Calculations with vdW-DF-cx in SIESTA gave the density of states near the Fermi level and maximum atomic spin moment of 6 crystals that contain iridium, which are collected in the table below.

```
crystal	structure	DOS within 0.2 eV of the Fermi level (states/eV per atom)	max. spin moment of an atom (μB)
Al3CoNiIr	P3m1	0.67	0.000
Co7Ir	Fmmm	1.50	1.575
LiIrF6	R-3	0.79	1.167
FeIr3	Cu3Au type	1.41	2.442
Co2AgIr	P4/mmm	1.33	1.765
K2IrF6	P-3m1	0.82	0.653
```

The largest maximum atomic spin moment in the table was that of FeIr3 (2.442 μB), and the smallest was that of Al3CoNiIr (0.000 μB). Crystals with a larger maximum atomic spin moment tended to have a higher density of states near the Fermi level as well. One exception was LiIrF6, whose maximum atomic spin moment of 1.167 μB was larger than the 0.653 μB of K2IrF6, while its density of states near the Fermi level, 0.79 states/eV per atom, was lower than that of K2IrF6, 0.82 states/eV per atom.